For 13 crystals of space group P-42m, the volume per atom, band gap and density were calculated at the PBEsol level in VASP. The results are tabulated below.

| crystal | volume per atom (Å³) | band gap (eV) | density (g/cm³) |
|---|---|---|---|
| GeSnPb6 | 37.88 | 0.00 | 7.86 |
| HfTi3O8 | 9.92 | 2.45 | 6.28 |
| Ti4H5 | 8.81 | 0.00 | 4.12 |
| ZrTi3O8 | 10.02 | 2.43 | 5.01 |
| Zr2HfTiS8 | 19.43 | 0.58 | 4.74 |
| Mg3Cd3As4 | 24.30 | 0.00 | 4.85 |
| Li8SO3 | 13.99 | 2.49 | 1.34 |
| Mg2CdCu3As4 | 19.88 | 0.00 | 5.44 |
| Zr2HfTiO8 | 10.68 | 3.39 | 6.95 |
| Si14GeSn | 20.96 | 0.20 | 2.90 |
| Cu8SO3 | 14.02 | 0.68 | 5.81 |
| Zn5CdSb4 | 25.33 | 0.00 | 6.07 |
| B4Sb2AsP | 15.09 | 0.67 | 5.40 |

The density was highest for GeSnPb6 (7.86 g/cm³) and lowest for Li8SO3 (1.34 g/cm³). Sorting the entries by volume per atom did not bring any order into the density.

Density is the mean atomic mass divided by the volume per atom. When the mass was expressed in u and the volume in Å³, multiplying by 1.6605 gave g/cm³. Averaged over the 3 crystals that contain sulfur, the density was 3.96 g/cm³. For the rest it was 5.49 g/cm³.

With PBEsol, calculated band gaps were usually underestimated compared with measurement. It was not determined here whether each crystal could actually be produced. Some existed only as calculated structures.